Band gap, mean nearest-neighbour distance and work function for films that contain sulfur

The table below lists the band gap, mean nearest-neighbour distance and work function of 13 films that contain sulfur, calculated with LDA in the unnamed code.

```
crystal	crystal structure	film	band gap (eV)	mean nearest-neighbour distance (Å)	work function (eV)
Mn2SO3(100)	–	9 Å, S at the surface	0.0	1.893	6.0
Co3Pd2PtSO5(100)	–	13 Å, S at the surface	0.0	1.903	5.5
Hf2V2SO7(010)	–	13 Å, S at the surface	0.0	1.971	5.5
Ti3Nb3S2O10(010)	–	10 Å, S at the surface	0.0	1.979	5.3
Ti3Ir3S2O10(100)	–	10 Å, S at the surface	0.0	1.983	6.4
Cu2SnS3(010)	Cc	5.6 Å	0.0	2.243	5.2
TiS(10-10)	NiAs type	5.5 Å	0.0	2.366	4.2
MnZnS2(110)	P4/mmm	4.9 Å	0.0	2.399	4.7
MnZn3Sn2S6(110)	–	7 Å, Sn at the surface	0.0	2.471	4.0
TaPbS2(11-20)	P6_3/mmc	4.9 Å	0.0	2.491	4.5
ThS(110)	rock salt	4.0 Å	0.0	2.792	3.3
PbS(110)	rock salt	10.4 Å	0.0	2.810	4.5
Y4Te4SeS(100)	Imm2	4.4 Å	0.0	2.818	5.2
```

On the whole, the work function runs against the mean nearest-neighbour distance: where the mean nearest-neighbour distance is larger, the work function is usually smaller. Compare Y4Te4SeS(100) with TiS(10-10). The mean nearest-neighbour distance is 2.818 Å for Y4Te4SeS(100) and 2.366 Å for TiS(10-10), so it is larger for Y4Te4SeS(100), yet the work function of Y4Te4SeS(100), 5.2 eV, is larger than the 4.2 eV of TiS(10-10). The largest mean nearest-neighbour distance in the table belongs to Y4Te4SeS(100) (2.818 Å), and the smallest to Mn2SO3(100) (1.893 Å).